Calculations with PBEsol in VASP give the mean nearest-neighbour distance, formation energy and net spin moment per atom shown here. The set holds 7 crystals that contain vanadium. One column is different. The mean atomic mass comes from the formula, not from the calculations. Whether each crystal can be made is a separate question. Calculations like these leave it open. Some of the crystals exist only on paper.

| crystal | structure | mean nearest-neighbour distance (Å) | formation energy (eV/atom) | mean atomic mass (u) | net moment per atom (μB) |
|---|---|---|---|---|---|
| TiV3O8 | Pmmm | 1.9135 | -2.617 | 27.39 | 0.2 |
| NbVWMoO10 | Pmm2 | 1.7723 | -2.266 | 41.69 | 0.0 |
| NbVCr2O8 | Pmmm | 1.9271 | -2.318 | 31.32 | 0.5 |
| HfVRuN3 | I4mm | 2.0179 | -0.867 | 62.09 | 0.1 |
| V3MoO8 | Immm | 1.9214 | -2.347 | 31.40 | 0.3 |
| TaV2Co6Ni3 | R-3m | 2.4257 | -0.257 | 67.71 | 0.2 |
| VCdO3 | Cmcm | 1.8597 | -1.894 | 42.27 | 0.2 |

- The highest formation energy belongs to TaV2Co6Ni3 (-0.257 eV/atom). The lowest formation energy belongs to TiV3O8 (-2.617 eV/atom).
- Formation energy and mean atomic mass tend to move together. Where the formation energy is higher, the mean atomic mass is mostly higher.
- Take NbVCr2O8 and V3MoO8. NbVCr2O8 has the higher formation energy, -2.318 eV/atom against -2.347 eV/atom. But its mean atomic mass is lower, 31.32 u against 31.40 u.